Values of degree of spin polarisation near the Fermi level, density of states near the Fermi level and net spin moment per atom in a set of crystals that contain scandium

For 6 crystals that contain scandium, the degree of spin polarisation near the Fermi level, density of states near the Fermi level and net spin moment per atom were calculated with LDA using VASP 6.6.1, and the results are collected below. Before the property calculations, each structure was relaxed with PBE.

```
crystal      structure  degree of spin polarisation (%)  DOS within 0.2 eV of the Fermi level (states/eV per atom)  net moment per atom (μB)
Y4MgScFe2         R-3m                               42                                                       1.61                     0.239
ScTaFeCo          P4mm                               13                                                       0.90                     0.160
La2ScFeO6       P4/mmm                               78                                                       0.43                     0.223
Sc2Mn2N3Cl3      P-6m2                               72                                                       0.23                     0.677
Sc2CoRuO6         C2/m                               83                                                       0.52                     0.301
Sc2CuPbO6        P-6m2                               11                                                       0.34                     0.013
```

The net spin moment per atom is usually larger where the degree of spin polarisation near the Fermi level is higher. La2ScFeO6 runs against this trend: its degree of spin polarisation near the Fermi level is higher than that of Y4MgScFe2 (78 % against 42 %), yet its net spin moment per atom is smaller (0.223 μB against 0.239 μB). Values of net spin moment per atom range from 0.013 μB for Sc2CuPbO6 to 0.677 μB for Sc2Mn2N3Cl3.